Computed density of states near the Fermi level, degree of spin polarisation near the Fermi level, Fermi velocity and maximum atomic spin moment of crystals with the rock-salt structure

Listed: 7 crystals with the rock-salt structure, with their density of states near the Fermi level, degree of spin polarisation near the Fermi level, Fermi velocity and maximum atomic spin moment from r2SCAN calculations in VASP 6.6.1. The crystal structures were relaxed beforehand with PBEsol.

```
crystal  DOS within 0.2 eV of the Fermi level (states/eV per atom)  degree of spin polarisation (%)  mean Fermi velocity (×10⁵ m/s)  max. spin moment of an atom (μB)
MnN                                                          0.456                             15.8                           6.505                             3.248
MnS                                                          0.346                             22.2                           6.070                             4.277
FeO                                                          0.588                            100.0                           3.261                             3.676
SmO                                                          1.140                             86.0                           1.376                             5.409
CeTe                                                         3.775                             82.4                           0.969                             0.942
TbSe                                                         4.445                             91.5                           0.747                             5.669
DyAs                                                         3.420                             97.1                           0.518                             4.777
```

Density of states near the Fermi level and Fermi velocity mostly run opposite: a higher density of states near the Fermi level usually means a lower Fermi velocity. MnN and MnS go against this. MnN has the higher density of states near the Fermi level (0.456 states/eV per atom against 0.346 states/eV per atom), yet its Fermi velocity is higher: 6.505 ×10⁵ m/s against 6.070 ×10⁵ m/s. TbSe has the highest density of states near the Fermi level in the table, 4.445 states/eV per atom, and MnS the lowest, 0.346 states/eV per atom.